# Mean nearest-neighbour distance and density of states near the Fermi level of crystals that contain carbon

The table lists 15 crystals that contain carbon. For each, it gives the mean nearest-neighbour distance and density of states near the Fermi level. All values were calculated with r2SCAN in VASP 6.6.1.

| crystal | mean nearest-neighbour distance (Å) | DOS within 0.2 eV of the Fermi level (states/eV per atom) |
|---|---|---|
| Si3Ge2PbC2 (Pm) | 2.05 | 0.03 |
| SnCN2 (P6_3/mmc) | 1.57 | 0.04 |
| W4MoC5 (Cm) | 2.20 | 0.15 |
| TaAlSiC (R3m) | 2.24 | 0.24 |
| Sn7C (Amm2) | 2.53 | 0.26 |
| HfTa2C3 (I4/mmm) | 2.24 | 0.27 |
| GePb4C (P3m1) | 2.62 | 0.40 |
| Ti2NbSiC4 (P3m1) | 1.99 | 0.44 |
| NbMoSiC (Pmm2) | 2.31 | 0.46 |
| Ru4SiC3 (R3) | 2.01 | 0.49 |
| Zr2Nb4C3 (P-3m1) | 2.23 | 0.49 |
| Ta2Si3Ge3C2 (R3m) | 2.14 | 0.52 |
| AlW2C (R-3m) | 2.31 | 0.61 |
| Ti2Mo2CN (Imm2) | 2.03 | 0.75 |
| TaNb4C5 (Amm2) | 2.27 | 0.80 |

In this set, the mean nearest-neighbour distance does not follow the density of states near the Fermi level in any clear way. Among these crystals, GePb4C has the largest mean nearest-neighbour distance. SnCN2 has the smallest one.